Minimum optical phonon frequency, elastic constant C11, elastic constant C12 and maximum zone-centre phonon frequency without LO shift for a set of crystals of space group Pn-3m

We calculate the minimum optical phonon frequency, elastic constant C11, elastic constant C12 and maximum zone-centre phonon frequency without LO shift of 7 crystals of space group Pn-3m with PET-OMAD-S, using UPET, and collect the values in the table below.

| crystal | min. optical phonon at Γ (cm⁻¹) | C11 (GPa) | C12 (GPa) | max. phonon at Γ, no LO shift (cm⁻¹) |
|---|---|---|---|---|
| Cu2O | 36.38 | 125 | 124 | 652 |
| Ag2O | 26.05 | 80 | 87 | 561 |
| Hg3As2 | −40.31 | 59 | 51 | 134 |
| In2O | −78.34 | 76 | 49 | 326 |
| Cd3Sb2 | −55.31 | 47 | 42 | 137 |
| Na2O | 13.73 | 41 | 30 | 438 |
| Mg3Bi2 | −42.03 | 60 | 26 | 271 |

The table shows a general tendency for the maximum zone-centre phonon frequency without LO shift to increase along with the minimum optical phonon frequency, although not in every case. An exception is Hg3As2: its minimum optical phonon frequency of −40.31 cm⁻¹ is higher than that of In2O (−78.34 cm⁻¹), while its maximum zone-centre phonon frequency without LO shift of 134 cm⁻¹ is lower than that of In2O (326 cm⁻¹). The mean maximum zone-centre phonon frequency without LO shift is 494 cm⁻¹ among the 4 crystals that contain oxygen and 181 cm⁻¹ among the others. The maximum zone-centre phonon frequency without LO shift is highest for Cu2O, at 652 cm⁻¹, and lowest for Hg3As2, at 134 cm⁻¹. Negative entries in the phonon table represent imaginary frequencies. Where such a value appears, the structure is unstable in the form given.